**Computed band gap and effective hole mass for crystals that contain germanium**

For this table we took 7 crystals that contain germanium and ran vdW-DF-cx calculations in VASP to get their band gap and effective hole mass. We did not relax the structures in these runs. That had been done beforehand with PBEsol. Mean atomic mass was taken straight from the formula rather than from the calculations.

| crystal | mean atomic mass (u) | band gap (eV) | hole mass (mₑ) |
|---|---|---|---|
| Ba4Si3GeO12 (P1) | 44.9 | 4.3 | 3.7 |
| Ba2SiGeO6 (P2_1) | 47.1 | 4.1 | 5.3 |
| CsGeI2F (Pm) | 95.7 | 0.9 | 0.2 |
| CsGeI2Cl (Pmm2) | 99.0 | 0.7 | 0.1 |
| Si8GeSnC10 (Pm) | 26.8 | 1.0 | 0.6 |
| Ba4SiGe3O12 (P1) | 49.4 | 3.8 | 3.8 |
| CsGeI2Br (Pmm2) | 107.8 | 0.6 | 0.1 |

The largest band gap in the table belonged to Ba4Si3GeO12 (4.3 eV), and the smallest band gap belonged to CsGeI2Br (0.6 eV). As a tendency rather than a strict rule, the crystals with the larger effective hole masses also had the larger band gaps. One exception was Ba2SiGeO6 against Ba4Si3GeO12. Ba2SiGeO6 had the larger effective hole mass (5.3 mₑ against 3.7 mₑ), yet its band gap was smaller, 4.1 eV against 4.3 eV.